I calculated the minimum optical phonon frequency and mean nearest-neighbour distance of 8 crystals of space group P4/mmm that contain bismuth with PBEsol in VASP 6.6.1, and the table below lists the results.

\begin{tabular}{lrr}
\hline
crystal & min. optical phonon at Γ (cm⁻¹) & mean nearest-neighbour distance (Å) \\
\hline
LuAl2BiO6 & -246.2 & 1.996 \\
LuGa2BiO6 & -190.1 & 2.056 \\
NaZr2BiO6 & -168.3 & 2.208 \\
NaSn2BiO6 & -147.5 & 2.172 \\
AlGaBi2 & -43.2 & 3.186 \\
Cs2LiBiI6 & -38.0 & 3.185 \\
BaSrBi6 & 30.9 & 3.534 \\
YPbBi2 & 51.0 & 3.365 \\
\hline
\end{tabular}

I see a tendency for the mean nearest-neighbour distance to be larger where the minimum optical phonon frequency is higher. NaSn2BiO6 and NaZr2BiO6 do not fit the trend: minimum optical phonon frequency -147.5 cm⁻¹ against -168.3 cm⁻¹, yet mean nearest-neighbour distance 2.172 Å against 2.208 Å, so the mean nearest-neighbour distance of NaSn2BiO6 is smaller.

In the phonon table below, a negative frequency stands for an imaginary one. I read any such entry as a sign that the structure is not stable in this form.